Crystals of space group P3m1: volume per atom and density

Listed here are 11 crystals of space group P3m1 together with their volume per atom and density, each obtained from a PBEsol calculation in Quantum ESPRESSO.

```
crystal       volume per atom (Å³)  density (g/cm³)
HfTaMoC3                    11.031            12.33
Co11Pd3                     11.503             9.98
Ni5Ru3Si2Ge2                11.894             9.29
Al3NiPtRh                   13.149             9.21
Hg3Se2S                     27.740             7.90
FeCoO2                       9.349             6.52
ZrZnN2                      12.062             6.35
Ga2InAsN2                   16.202             6.10
AlIn3SbAs3                  28.316             5.26
AlSbAsN                     20.167             4.89
AlGaSbP                     24.179             4.28
```

Of all entries, FeCoO2 has the smallest volume per atom at 9.349 Å³, and AlIn3SbAs3 the largest at 28.316 Å³. As a rule, though with some exceptions, the crystals with the larger volumes per atom have the lower densities. For Ni5Ru3Si2Ge2 (volume per atom 11.894 Å³, density 9.29 g/cm³) and FeCoO2 (volume per atom 9.349 Å³, density 6.52 g/cm³), the tendency fails: the larger volume per atom belongs to Ni5Ru3Si2Ge2, yet its density is higher. Even with more volume per atom, Ni5Ru3Si2Ge2 ends up denser than FeCoO2, because its mean atomic mass of 66.5 u exceeds the 36.7 u of FeCoO2. Since density is mean atomic mass over volume per atom, the heavier atoms decide the outcome. A further case of this kind is Hg3Se2S compared with Ga2InAsN2. Although Hg3Se2S has the larger volume per atom of the two, at 27.740 Å³ against 16.202 Å³, its density is higher, at 7.90 g/cm³ against 6.10 g/cm³. Although Hg3Se2S has the larger volume per atom, it is the denser of the two because its atoms are heavier on average, 132.0 u against 59.5 u for Ga2InAsN2. Density is the mean atomic mass divided by the volume per atom, so this difference in mass accounts for the result. Among the 3 crystals that contain antimony, the volume per atom averages 24.221 Å³, while the others average 14.116 Å³.